**Volume per atom and density calculated for crystals that contain strontium**

SevenNet-0 calculations with SevenNet 0.13.0 were performed for 14 crystals that contain strontium, and the resulting volume per atom and density are given in the table. The mean atomic mass column is determined by the formula of each crystal, not by the calculations.

```
crystal                mean atomic mass (u)  volume per atom (Å³)  density (g/cm³)
SrCa3 (Cu3Au type)                       52                 45.17            1.910
SrLi2MgP2O8 (P-3)                        23                 11.07            3.382
Sr3ZrTi2O9 (P4/mmm)                      40                 13.18            4.987
KSrNb2O6 (P4/mmm)                        41                 13.48            5.034
SrCu2N2 (P2/m)                           49                 14.26            5.654
Ba2SrCaLi4Bi4 (C2/m)                    106                 30.62            5.722
Sr2RhO4 (I4/mmm)                         49                 14.17            5.727
Ba3SrZr2Nb2O12 (I4mm)                    53                 14.76            5.961
Sr2TaSbO6 (P4/mmm)                       57                 14.65            6.504
BaSrZrPbO6 (Pmmm)                        62                 15.59            6.598
SrTaPbBiO6 (Cm)                          78                 17.51            7.403
SrSn2PbO6 (P4mm)                         63                 14.09            7.403
SrHfO3 (P4/mbm)                          63                 13.96            7.474
SrCaRe2Bi4 (P4mm)                       167                 27.29           10.163
```

- With 45.17 Å³, the volume per atom of SrCa3 is the largest in the set. The smallest volume per atom, 11.07 Å³, is calculated for SrLi2MgP2O8.
- As a general tendency, crystals whose mean atomic mass is higher also have a larger volume per atom.
- This tendency is not followed by SrSn2PbO6 and SrCa3. Although the mean atomic mass of SrSn2PbO6 is higher (63 u against 52 u), its volume per atom of 14.09 Å³ is smaller than the 45.17 Å³ of SrCa3.
- A further exception was found for SrHfO3 and Ba3SrZr2Nb2O12. The higher mean atomic mass was obtained for SrHfO3 (63 u against 53 u), yet its volume per atom (13.96 Å³) is smaller than that of Ba3SrZr2Nb2O12 (14.76 Å³).
- A mean volume per atom of 34.36 Å³ is found for the 3 crystals that contain calcium, and of 14.25 Å³ for the others.
- A close match in mean atomic mass between SrCa3 (52 u) and Ba3SrZr2Nb2O12 (53 u) is not reflected in the volume per atom, which amounts to 45.17 Å³ and 14.76 Å³, respectively.